**Calculated elastic constant C11, elastic constant C33 and formation energy of crystals of three elements**

In UPET, with PET-OMAD-S, the elastic constant C11, elastic constant C33 and formation energy were calculated for 10 crystals of three elements, and the table reports the results.

```
crystal   structure  C11 (GPa)  C33 (GPa)  formation energy (eV/atom)
ZrSi5N8         I-4        216        257                      −1.119
Mg2TeS         P3m1         62         60                      −1.071
Mg2TeSe       I-42d         46         45                      −1.013
TiTaC2       P4/mmm        489        624                      −0.887
LaScPb       I4/mmm        101         92                      −0.489
Sn5Te4Se     I4/mmm         75        127                      −0.315
AlTl5Bi6     I4/mmm         56         49                       0.032
HgSiN2          R3m        225        372                       0.062
GePbP2        I-42d        104         31                       0.124
RuWN2          R-3m        466        471                       0.267
```

The highest elastic constant C11 in the table belongs to TiTaC2 (489 GPa), the lowest to Mg2TeSe (46 GPa). Where the elastic constant C33 is higher, the elastic constant C11 is usually higher too. The tendency does not hold for Mg2TeS and GePbP2. Of the two, Mg2TeS has the higher elastic constant C33 (60 GPa against 31 GPa), while its elastic constant C11 is lower: 62 GPa against 104 GPa. Of the entries, 3 contain tellurium, and their mean elastic constant C11 is 61 GPa, compared with 237 GPa for the remaining crystals.